A table of crystals of space group P6_3mc with their effective hole mass, band gap and lattice parameter a

For 13 crystals of space group P6_3mc, the table gives the effective hole mass, band gap and lattice parameter a. These are calculated values, obtained with r2SCAN+D3(BJ) in VASP 6.6.1.

| crystal | hole mass (mₑ) | band gap (eV) | a (Å) |
|---|---|---|---|
| GaS | 0.47 | 1.9 | 3.5775 |
| SnSe2 | 1.18 | 0.8 | 3.8211 |
| ZrS2 | 0.88 | 1.3 | 3.6721 |
| HfS2 | 0.81 | 1.5 | 3.6216 |
| PbI2 | 1.04 | 2.7 | 4.5819 |
| SnS2 | 1.39 | 1.6 | 3.6559 |
| TaBiC2 | 0.47 | 1.0 | 3.4594 |
| WTeSe | 0.93 | 0.9 | 3.4144 |
| CdI2 | 0.74 | 2.6 | 4.2573 |
| MoTeSe | 1.06 | 0.8 | 3.4175 |
| MoSeS | 0.80 | 0.9 | 3.2342 |
| NbBiC2 | 0.43 | 0.6 | 3.4629 |
| SnSeS | 0.76 | 1.1 | 3.7433 |

Of all the crystals in the table, SnS2 has the largest effective hole mass, 1.39 mₑ, and NbBiC2 the smallest, 0.43 mₑ. The effective hole mass and the lattice parameter a do not appear to be related in any clear way here. PbI2 and MoTeSe have nearly the same effective hole mass, 1.04 mₑ and 1.06 mₑ, but clearly different lattice parameters a: 4.5819 Å and 3.4175 Å. Splitting the table in two, we find a mean effective hole mass of 1.11 mₑ for the 3 crystals that contain tin and of 0.76 mₑ for the rest.